Listed below are 13 crystals that contain oxygen together with their minimum direct gaps, as calculated with r2SCAN using the unnamed plane-wave code. The geometries had been optimized with PBEsol prior to the calculations reported here. Unlike the other columns, the mean atomic mass is obtained from the formula rather than from the calculations.

| crystal | structure | minimum direct gap (eV) | mean atomic mass (u) |
|---|---|---|---|
| LaCoO3 | R-3c | 0.627 | 49.2 |
| Hf2TiGeO8 | Pmm2 | 1.926 | 50.5 |
| Ba2TiPbO6 | Fm-3m | 2.077 | 62.6 |
| GaBiO3 | C2/m | 2.385 | 65.3 |
| Sn3CO8 | C2 | 2.394 | 41.3 |
| ZrTiGe2O6 | Pmm2 | 2.449 | 38.0 |
| ZrHf2TiO8 | Pmm2 | 2.723 | 52.0 |
| Sr2ZrTiO6 | P4/mcc | 3.117 | 41.0 |
| SrTiGeO5 | P2_1/c | 3.490 | 36.0 |
| ScZnAlO4 | R3m | 3.829 | 28.8 |
| LiTaO3 | R-3c | 3.843 | 47.2 |
| LaYSiGeO7 | P1 | 5.029 | 40.0 |
| MgSiO3 | P2_1/c | 5.551 | 20.1 |

A crystal with a higher mean atomic mass usually has a smaller minimum direct gap, with some exceptions. One counterexample is LiTaO3, whose mean atomic mass of 47.2 u is higher than that of ZrTiGe2O6 (38.0 u). Its minimum direct gap of 3.843 eV is nevertheless larger than the 2.449 eV found for ZrTiGe2O6. Another counterexample is given by GaBiO3 and LaCoO3. With 65.3 u, the mean atomic mass of GaBiO3 is higher than the 49.2 u of LaCoO3, whereas the minimum direct gap of GaBiO3, 2.385 eV, is larger than that of LaCoO3, 0.627 eV.